The values in the following table, the bulk moduli of 17 crystals of two elements, were obtained from RPBE calculations in the unnamed code. The mean atomic mass listed here follows from the formula and is not an outcome of the calculations.

| crystal | mean atomic mass (u) | bulk modulus (GPa) |
|---|---|---|
| MgB2 (AlB2 type) | 15 | 137 |
| Li2S (antifluorite) | 15 | 38 |
| CaC6 (R-3m) | 16 | 85 |
| Na2O (antifluorite) | 21 | 40 |
| SiF4 (I-43m) | 21 | 2 |
| K2O (antifluorite) | 31 | 22 |
| NiSi2 (fluorite) | 38 | 139 |
| FeAl (CsCl type) | 41 | 170 |
| SrF2 (fluorite) | 42 | 55 |
| CoAl (CsCl type) | 43 | 169 |
| NaBr (rock salt) | 51 | 16 |
| RuAl (CsCl type) | 64 | 194 |
| CuZn (CsCl type) | 64 | 101 |
| NiAs (NiAs type) | 67 | 123 |
| PtAl2 (fluorite) | 83 | 124 |
| PdIn (CsCl type) | 111 | 95 |
| Sb2Te3 (tetradymite) | 125 | 1 |

Of the crystals in the table, RuAl has the highest bulk modulus, at 194 GPa, while Sb2Te3 has the lowest, at 1 GPa. Knowing the mean atomic mass of one of these crystals tells us little about its bulk modulus. If we separate the 4 crystals that contain aluminium from the rest, their mean bulk modulus is 164 GPa, compared with 66 GPa for the rest.